## Computed maximum shift of a host atom, defect formation energy and outward shift of the neighbours of selected niobium vacancies

Using SevenNet-0 in SevenNet 0.13.0, I worked out the maximum shift of a host atom, defect formation energy and outward shift of the neighbours for 7 niobium vacancies, and these calculated values make up the table below.

```
crystal	crystal structure	defect	max. shift of a host atom (Å)	defect formation energy (eV)	mean outward shift of neighbours (Å)
Ba3Nb2ZnO9	P-3m1	Nb vacancy, cell of 29 atoms	0.37	14.7	0.3
ZrNbCN	P4/mmm	Nb vacancy, cell of 31 atoms	0.10	2.5	0.1
NbMo2	CdI2 type	Nb vacancy, cell of 26 atoms	0.10	2.2	-0.1
NbC	zinc blende	Nb vacancy, cell of 31 atoms	0.32	5.0	0.3
NbS2	–	Nb vacancy, sheet, cell of 35 atoms	0.11	1.4	0.1
Ti4Nb3Al9	P4/mmm	Nb vacancy (site 1 of 2), cell of 31 atoms	0.04	1.4	0.0
Ta2Nb3N5	P-6m2	Nb vacancy (site 1 of 2), cell of 39 atoms	0.16	1.5	0.0
```

Of the crystals in the table, the Nb vacancy in Ba3Nb2ZnO9 has the largest maximum shift of a host atom (0.37 Å) and the Nb vacancy in Ti4Nb3Al9 has the smallest maximum shift of a host atom (0.04 Å). Crystals whose maximum shift of a host atom is larger mostly turn out to have a larger outward shift of the neighbours as well. One exception concerns the Nb vacancy in Ta2Nb3N5 and the Nb vacancy in ZrNbCN. The maximum shift of a host atom is larger for the Nb vacancy in Ta2Nb3N5 (0.16 Å) than for the Nb vacancy in ZrNbCN (0.10 Å), while the outward shift of the neighbours of the Nb vacancy in Ta2Nb3N5, at 0.0 Å, is smaller than that of the Nb vacancy in ZrNbCN, at 0.1 Å. Only neutral defects are considered, and their energies assume that atoms are exchanged with the pure elements.